Zinc-doped crystals: distance to the site's neighbours, change in volume per atom, maximum atomic spin moment and maximum gap near the Fermi level

Below are the distance to the site's neighbours, change in volume per atom, maximum atomic spin moment and maximum gap near the Fermi level of 10 zinc-doped crystals. They were calculated with PBE. The program was VASP.

```
crystal,crystal structure,defect,mean distance to neighbours (Å),change in volume (%),max. spin moment of an atom (μB),max. gap near the Fermi level (eV)
VAlO4,P6_3mc,"Zn-doped, cell of 36 atoms",1.9310,2.441,0.1,3.226
YAlO3,R-3c,"Zn-doped, cell of 40 atoms",2.0377,2.134,0.1,5.028
NaCoO2,P6_3/mmc,"Zn-doped, cell of 32 atoms",2.0857,1.811,0.2,0.683
ScAlO3,R32,"Zn-doped, cell of 40 atoms",2.1307,1.456,0.1,4.210
Ga4GeO8,C2/m,"Zn-doped, cell of 26 atoms",2.0941,1.299,0.2,1.926
Na3CoO3,I-43m,"Zn-doped, cell of 28 atoms",1.9210,0.980,2.4,0.507
ScAl2InO6,R3,"Zn-doped, cell of 40 atoms",2.1487,-0.362,0.1,3.089
Sc2MnSe4,I4_1/amd,"Zn-doped, cell of 28 atoms",2.5013,-0.472,4.2,0.254
AlInS3,R32,"Zn-doped, cell of 30 atoms",2.5888,-1.436,0.1,1.356
LuAlO3,R3m,"Zn-doped, cell of 35 atoms",2.1753,-1.809,0.1,3.361
```

The largest change in volume per atom belongs to Zn-doped VAlO4. The smallest change in volume per atom belongs to Zn-doped LuAlO3. The table shows a tendency. The distance to the site's neighbours mostly falls as the change in volume per atom grows. Zn-doped NaCoO2 and Zn-doped Na3CoO3 go against this tendency. The change in volume per atom of Zn-doped NaCoO2 is larger, at 1.811 % against 0.980 %. Yet its distance to the site's neighbours is larger, at 2.0857 Å against 1.9210 Å.